The calculations used PBEsol as implemented in VASP 6.6.1. They were carried out for 16 boron vacancies in crystals that contain boron. The table gives the resulting defect formation energy and density of states near the Fermi level.

| crystal | crystal structure | defect | defect formation energy (eV) | DOS within 0.4 eV of the Fermi level (states/eV per atom) |
|---|---|---|---|---|
| ScTaB4 | Pmmm | B vacancy (site 2 of 2), cell of 23 atoms | 3.3 | 0.21 |
| AlRe2B2 | Cmmm | B vacancy, cell of 24 atoms | −0.8 | 0.30 |
| ScRuB | P-62m | B vacancy (9-fold site), cell of 26 atoms | 0.9 | 0.55 |
| WB4 | Immm | B vacancy, +1.5% biaxial strain in the (001) plane, cell of 39 atoms | 2.3 | 0.18 |
| Ti2TaNbB8 | Pmmm | B vacancy (site 2 of 2), cell of 23 atoms | 1.5 | 0.17 |
| MoB2 | R-3m | B vacancy (site 2 of 2), cell of 23 atoms | 0.8 | 0.30 |
| AlB2AsP2 | Cm | B vacancy (next to 4 P), +3% biaxial strain in the (10-10) plane, cell of 23 atoms | 2.0 | 0.28 |
| CeB6 | Pm-3m | B vacancy, cell of 27 atoms | 3.0 | 0.72 |
| FeCoB2 | Pmn2_1 | B vacancy (site 1 of 2), cell of 31 atoms | 1.6 | 0.72 |
| FeNiB | Ima2 | B vacancy, cell of 23 atoms | 1.4 | 0.84 |
| Al2InBSb4 | Pmm2 | B vacancy, cell of 31 atoms | −0.3 | 0.26 |
| CrWB8 | C2/m | B vacancy (site 2 of 4), cell of 29 atoms | 2.9 | 0.25 |
| NbMoB4 | Pmmm | B vacancy (site 1 of 2), cell of 23 atoms | 0.2 | 0.36 |
| TiTaB4 | P6/mmm | B vacancy, cell of 23 atoms | 1.3 | 0.17 |
| WMoB | P3m1 | B vacancy, cell of 26 atoms | 2.2 | 0.50 |
| FeNiB2 | Amm2 | B vacancy (site 1 of 2), cell of 23 atoms | 1.1 | 0.48 |

In this table, the defect formation energy does not follow the density of states near the Fermi level in any clear way. Split the table into the 3 crystals that contain iron and the others. The mean density of states near the Fermi level is 0.68 states/eV per atom in the first group. It is 0.33 states/eV per atom in the second.